## Calculated values of basal-plane Drude plasma energy, volume per atom and product of resistivity and mean free path for a set of crystals that contain ruthenium

Each row below is one of 9 crystals that contain ruthenium, with its basal-plane Drude plasma energy, volume per atom and product of resistivity and mean free path as calculated by the unnamed code using r2SCAN.

\begin{tabular}{lrrrr}
\hline
crystal & structure & basal-plane Drude plasma energy (eV) & volume per atom (Å³) & resistivity × mean free path (×10⁻¹⁶ Ω m²) \\
\hline
IrRu & P4/mmm & 10.2 & 13.8 & 3.941 \\
TiCuRuW & P4mm & 4.2 & 14.3 & 17.154 \\
IrRu3 & P-6m2 & 8.4 & 13.7 & 5.313 \\
AlRhRuMo & P4mm & 6.2 & 13.9 & 7.974 \\
TiTaRhRu & P4mm & 5.1 & 15.1 & 8.542 \\
HfRuN & P3m1 & 3.8 & 13.4 & 10.074 \\
Ni2Ru2SiGe & P4mm & 3.2 & 12.7 & 18.377 \\
LaRu2Si2 & I4/mmm & 3.4 & 17.9 & 17.113 \\
TiAgRuW & P4mm & 4.1 & 15.9 & 15.929 \\
\hline
\end{tabular}

The largest product of resistivity and mean free path in this set belongs to Ni2Ru2SiGe (18.377 ×10⁻¹⁶ Ω m²). The smallest belongs to IrRu (3.941 ×10⁻¹⁶ Ω m²). On the whole, basal-plane Drude plasma energy and product of resistivity and mean free path move in opposite directions here: a higher basal-plane Drude plasma energy usually comes with a smaller product of resistivity and mean free path. The trend does not hold for TiCuRuW and HfRuN. TiCuRuW has a higher basal-plane Drude plasma energy than HfRuN (4.2 eV and 3.8 eV). Its product of resistivity and mean free path of 17.154 ×10⁻¹⁶ Ω m² is still larger than the 10.074 ×10⁻¹⁶ Ω m² of HfRuN.